The table below lists the minimum direct gap and density of 10 crystals that contain phosphorus, all calculated with PBE in CP2K.

\begin{tabular}{lrrr}
\hline
crystal & structure & minimum direct gap (eV) & density (g/cm³) \\
\hline
AlB2AsP2 & I-4m2 & 0.74 & 3.346 \\
Al4In3As3P4 & R3m & 0.74 & 3.887 \\
GaBP2 & R3m & 1.13 & 3.675 \\
GaP & wurtzite & 1.27 & 3.976 \\
AlGa3AsP3 & Cm & 1.31 & 3.868 \\
Al2Ga3InP6 & Cm & 1.37 & 3.573 \\
Al4As3P & Pmm2 & 1.47 & 3.307 \\
YP & zinc blende & 1.65 & 3.200 \\
MgSiP2 & I-42d & 1.74 & 2.218 \\
Al3AsP2 & I-4m2 & 1.94 & 2.771 \\
\hline
\end{tabular}

If you plot the density against the minimum direct gap, most points follow a falling trend, so a larger minimum direct gap usually means a lower density. You can see an exception in AlGa3AsP3 and AlB2AsP2: AlGa3AsP3 has the larger minimum direct gap of the two, 1.31 eV compared with 0.74 eV, and still its density (3.868 g/cm³) is higher than that of AlB2AsP2 (3.346 g/cm³).

Because PBE usually gives volumes slightly larger than measured ones, the densities it yields are slightly too low. Keep in mind that these calculations say nothing about whether every crystal here can be made, and some are known only on paper.